Table of work function and mean nearest-neighbour distance for films that contain tin

For 10 films that contain tin, we calculated the work function and mean nearest-neighbour distance with PBEsol, using SIESTA 5.4.2. The results are collected in the table.

| crystal | crystal structure | film | work function (eV) | mean nearest-neighbour distance (Å) |
|---|---|---|---|---|
| Al2Cu3Sn(11-20) | – | 8 Å, Sn at the surface | 4.320 | 2.50 |
| Au3Sn8Bi4(001) | – | 10 Å, Bi at the surface | 3.820 | 2.83 |
| Mg9Cd6Sn5(0001) | – | 13 Å, Cd at the surface | 3.858 | 3.09 |
| Ni2AuSn(110) | – | 9 Å, Sn at the surface | 4.740 | 2.61 |
| K2Sn2BiAs(10-10) | – | 7 Å, Bi at the surface | 2.867 | 2.95 |
| CuAuSn2(10-10) | P-3m1 | 7.3 Å | 4.170 | 2.64 |
| WSn2(0001) | P6_222 | 7.5 Å | 4.206 | 2.81 |
| Mg3Sn(0001) | – | 13 Å, Mg at the surface | 3.335 | 3.10 |
| CoPdSn2(10-10) | P-3m1 | 13.6 Å | 4.099 | 2.57 |
| CrSn2(0001) | – | 10 Å, Cr at the surface | 4.003 | 2.83 |

The work function ranges from 2.867 eV for K2Sn2BiAs(10-10) to 4.740 eV for Ni2AuSn(110). Crystals with a larger mean nearest-neighbour distance tend to have a smaller work function. WSn2(0001) and CoPdSn2(10-10) go against this tendency. The mean nearest-neighbour distance is 2.81 Å for WSn2(0001) and 2.57 Å for CoPdSn2(10-10), so it is larger for WSn2(0001), but the work function of WSn2(0001) is larger: 4.206 eV compared with 4.099 eV.